# Crystals that contain lead: effective electron mass, effective hole mass and minimum direct gap

For 9 crystals that contain lead, the table gives effective electron mass, effective hole mass and minimum direct gap. The values come from PBE calculations that I run in SIESTA 5.4.2. For the structures, I rely on relaxations done with PBEsol before the present calculations. Unlike the other columns, the mean atomic mass follows directly from the formula.

| crystal | structure | electron mass (mₑ) | hole mass (mₑ) | minimum direct gap (eV) | mean atomic mass (u) |
|---|---|---|---|---|---|
| BaZr2PbO6 | Pmm2 | 0.617 | 0.714 | 3.40 | 62 |
| Sr2ZrPbO6 | Fm-3m | 0.373 | 1.290 | 2.64 | 57 |
| ZrSnPb2O6 | P4mm | 0.347 | 0.684 | 2.59 | 72 |
| Ba3Nb2PbO9 | P-3m1 | 1.297 | 0.586 | 2.18 | 63 |
| La2ZrPbO6 | R32 | 1.769 | 2.011 | 1.77 | 67 |
| Pb6SeS5 | P-6m2 | 0.264 | 0.260 | 1.28 | 124 |
| Cs2Pb2I3Br3 | Pmmm | 0.154 | 0.121 | 1.16 | 130 |
| Si5PbC6 | Cm | 0.318 | 0.519 | 1.05 | 35 |
| Pb5TeSe2S2 | I4mm | 0.543 | 0.191 | 0.43 | 139 |

La2ZrPbO6 has the largest effective electron mass in the table, 1.769 mₑ, and Cs2Pb2I3Br3 the smallest, 0.154 mₑ. As a rule, though not a strict one, a crystal with a larger effective hole mass also has a larger effective electron mass. Against this tendency, Sr2ZrPbO6 has a larger effective hole mass than Ba3Nb2PbO9 (1.290 mₑ against 0.586 mₑ) and yet a smaller effective electron mass (0.373 mₑ against 1.297 mₑ). The crystals that contain oxygen (5 of them) have a mean effective electron mass of 0.881 mₑ, the others one of 0.320 mₑ.